Crystals of space group P-62m: density, volume per atom and lattice parameter c from calculation

Listed here are 8 crystals of space group P-62m together with their density, volume per atom and lattice parameter c, which were obtained from PET-OMAD-S+D3(BJ) calculations in UPET. Unlike the other columns, the mean atomic mass comes from the formula alone, not from the calculations.

\begin{tabular}{lrrrr}
\hline
crystal & density (g/cm³) & volume per atom (Å³) & mean atomic mass (u) & c (Å) \\
\hline
Ca3Ag3Sb2As & 6.51 & 21.6 & 84.7 & 4.3570 \\
Ca3Ag3AsP2 & 5.74 & 18.7 & 64.5 & 4.1252 \\
Mg4AsBr5 & 3.46 & 27.4 & 57.2 & 5.3405 \\
Mg4AsBr3Cl2 & 3.18 & 25.2 & 48.3 & 5.3245 \\
Mg4AsCl5 & 2.43 & 23.9 & 34.9 & 5.0655 \\
GaB5N6 & 3.07 & 9.4 & 17.3 & 6.3122 \\
ScB5N6 & 2.75 & 9.2 & 15.3 & 5.9691 \\
AlB5N6 & 2.48 & 9.2 & 13.8 & 6.2623 \\
\hline
\end{tabular}

- Among these crystals, GaB5N6 has the largest lattice parameter c, 6.3122 Å, and Ca3Ag3AsP2 the smallest lattice parameter c, 4.1252 Å.
- In most cases, a higher mean atomic mass goes together with a smaller lattice parameter c.
- One deviation concerns Mg4AsBr5 and Mg4AsCl5, where the mean atomic mass is higher for Mg4AsBr5 (57.2 u, compared with 34.9 u for Mg4AsCl5) but the lattice parameter c of Mg4AsBr5 (5.3405 Å) is larger than that of Mg4AsCl5 (5.0655 Å).
- On average, crystals that contain boron (3 of them) show a lattice parameter c of 6.1812 Å, and the others one of 4.8425 Å.